### Computed lattice parameter a, formation energy and maximum atomic spin moment of crystals of space group I-43d that contain antimony

Listed below are 10 crystals of space group I-43d that contain antimony together with their lattice parameter a, formation energy and maximum atomic spin moment. The values come from PBE+U calculations performed in VASP 6.6.1. Of the quantities listed, the mean atomic mass is the one determined by the formula and not by the calculations.

```json
[
  {"crystal": "Gd3Au3Sb4", "a (Å)": 10.01, "formation energy (eV/atom)": -0.826, "mean atomic mass (u)": 154.97, "max. spin moment of an atom (μB)": 6.91},
  {"crystal": "Gd3Cu3Sb4", "a (Å)": 9.67, "formation energy (eV/atom)": -0.722, "mean atomic mass (u)": 114.94, "max. spin moment of an atom (μB)": 6.92},
  {"crystal": "Eu3Au3Sb4", "a (Å)": 10.33, "formation energy (eV/atom)": -0.698, "mean atomic mass (u)": 153.38, "max. spin moment of an atom (μB)": 6.72},
  {"crystal": "Eu3Zn3Sb4", "a (Å)": 10.19, "formation energy (eV/atom)": -0.642, "mean atomic mass (u)": 113.91, "max. spin moment of an atom (μB)": 6.74},
  {"crystal": "Eu3Mg3Sb4", "a (Å)": 10.61, "formation energy (eV/atom)": -0.622, "mean atomic mass (u)": 101.58, "max. spin moment of an atom (μB)": 6.76},
  {"crystal": "Eu3Cu3Sb4", "a (Å)": 9.97, "formation energy (eV/atom)": -0.550, "mean atomic mass (u)": 113.36, "max. spin moment of an atom (μB)": 6.71},
  {"crystal": "Eu3Ag3Sb4", "a (Å)": 10.38, "formation energy (eV/atom)": -0.542, "mean atomic mass (u)": 126.65, "max. spin moment of an atom (μB)": 6.73},
  {"crystal": "Eu3Ni3Sb4", "a (Å)": 9.79, "formation energy (eV/atom)": -0.534, "mean atomic mass (u)": 111.90, "max. spin moment of an atom (μB)": 6.70},
  {"crystal": "Eu3Ir3Sb4", "a (Å)": 10.01, "formation energy (eV/atom)": -0.510, "mean atomic mass (u)": 151.96, "max. spin moment of an atom (μB)": 6.70},
  {"crystal": "Eu3Co3Sb4", "a (Å)": 9.80, "formation energy (eV/atom)": -0.344, "mean atomic mass (u)": 111.97, "max. spin moment of an atom (μB)": 6.70}
]
```

In the sequence Eu3Cu3Sb4 6.71 μB, Eu3Ag3Sb4 6.73 μB, Eu3Au3Sb4 6.72 μB, where a single element descends its group, the maximum atomic spin moment is not monotonic. The formation energies and maximum atomic spin moments broadly run against each other: where the formation energy is higher, the maximum atomic spin moment is mostly smaller. A case that does not fit is the comparison of Eu3Mg3Sb4 (formation energy -0.622 eV/atom, maximum atomic spin moment 6.76 μB) with Eu3Au3Sb4 (formation energy -0.698 eV/atom, maximum atomic spin moment 6.72 μB), where the higher formation energy is accompanied by a larger maximum atomic spin moment.